We calculated the Poisson's ratio, Young's modulus, formation energy and maximum zone-centre phonon frequency without LO shift of 14 crystals of space group R-3 that contain oxygen with PBEsol, using the unnamed code, and the results are collected in the following table.

| crystal | Poisson's ratio | Young's modulus (GPa) | formation energy (eV/atom) | max. phonon at Γ, no LO shift (cm⁻¹) |
|---|---|---|---|---|
| Ag6TeO6 | 0.39 | 46.8 | -0.373 | 594.7 |
| La2MnCoO6 | 0.37 | 138.8 | -2.536 | 611.3 |
| MgSnO3 | 0.28 | 199.4 | -2.160 | 615.1 |
| La2TiPbO6 | 0.32 | 110.6 | -2.851 | 641.6 |
| La2TiInO6 | 0.36 | 135.3 | -2.881 | 644.5 |
| Y2ZnNiO6 | 0.36 | 135.8 | -2.333 | 649.8 |
| Ca2ScBiO6 | 0.27 | 171.8 | -2.501 | 670.8 |
| MgGeO3 | 0.26 | 249.5 | -2.222 | 685.0 |
| Sr3TeO6 | 0.32 | 110.5 | -2.399 | 697.2 |
| Al3InO6 | 0.25 | 267.6 | -2.607 | 707.1 |
| Al2O3 | 0.23 | 321.7 | -3.027 | 724.8 |
| TeSeO6 | 0.12 | 256.6 | -0.579 | 735.1 |
| MgSiO3 | 0.24 | 308.3 | -2.824 | 773.2 |
| MnCoC2O6 | 0.32 | 127.4 | -1.291 | 1369.8 |

The data indicate an inverse tendency: where the Young's modulus is higher, the Poisson's ratio is mostly lower. Not all crystals follow this pattern. The Young's modulus is higher for La2MnCoO6 (138.8 GPa) than for La2TiPbO6 (110.6 GPa), whereas the Poisson's ratio of La2MnCoO6 (0.37) is higher than that of La2TiPbO6 (0.32). La2TiInO6 and Sr3TeO6 likewise do not follow the tendency. With 135.3 GPa, the Young's modulus of La2TiInO6 is higher than the 110.5 GPa of Sr3TeO6, but its Poisson's ratio (0.36) is higher than that of Sr3TeO6 (0.32). The Young's modulus ranges from 46.8 GPa for Ag6TeO6 to 321.7 GPa for Al2O3.